Calculated defect formation energy and gap between filled and empty levels of tellurium vacancies

Listed below are the defect formation energy and gap between filled and empty levels of 11 tellurium vacancies. All values were obtained from PBEsol calculations in Quantum ESPRESSO.

```
crystal     crystal structure                                                                  defect  defect formation energy (eV)  gap between filled and empty levels (eV)
TeSe5                      C2                                            Te vacancy, cell of 35 atoms                         1.254                                     0.000
Ge4TeSe3                  R3m                                            Te vacancy, cell of 31 atoms                         1.585                                     0.154
Te5Se7                     P1                              Te vacancy (site 2 of 5), cell of 35 atoms                         0.750                                     0.217
Sb4Te5Se                    –                       Te vacancy (site 1 of 3), sheet, cell of 19 atoms                         1.438                                     0.380
Sb2TeSeS                    –                       Te vacancy (3-fold site), sheet, cell of 19 atoms                         1.094                                     0.397
Cd3Te2Se                 P3m1                              Te vacancy (site 2 of 4), cell of 35 atoms                         2.362                                     0.480
Li2Cu2TeSe               P4mm                                            Te vacancy, cell of 23 atoms                         1.992                                     0.736
Cd2TeSe                 P-4m2     Te vacancy, +2% biaxial strain in the (001) plane, cell of 31 atoms                         2.362                                     0.967
Zn2TeSe                   R3m  Te vacancy, +0.5% biaxial strain in the (0001) plane, cell of 27 atoms                         2.620                                     1.068
WTeSe                       –                                     Te vacancy, sheet, cell of 35 atoms                         1.861                                     1.100
CdTe              zinc blende                                            Te vacancy, cell of 31 atoms                         2.526                                     1.118
```

The largest gap between filled and empty levels in the table is found for the Te vacancy in CdTe, with 1.118 eV. The smallest gap between filled and empty levels is that of the Te vacancy in TeSe5, with 0.000 eV. With some exceptions, the crystals with a larger gap between filled and empty levels are also those with a higher defect formation energy. Although the gap between filled and empty levels of the Te vacancy in Sb2TeSeS (0.397 eV) is larger than that of the Te vacancy in Ge4TeSe3 (0.154 eV), the defect formation energy of the Te vacancy in Sb2TeSeS (1.094 eV) is lower than that of the Te vacancy in Ge4TeSe3 (1.585 eV).

The pure elements serve as the reference for exchanged atoms, and all defects are neutral.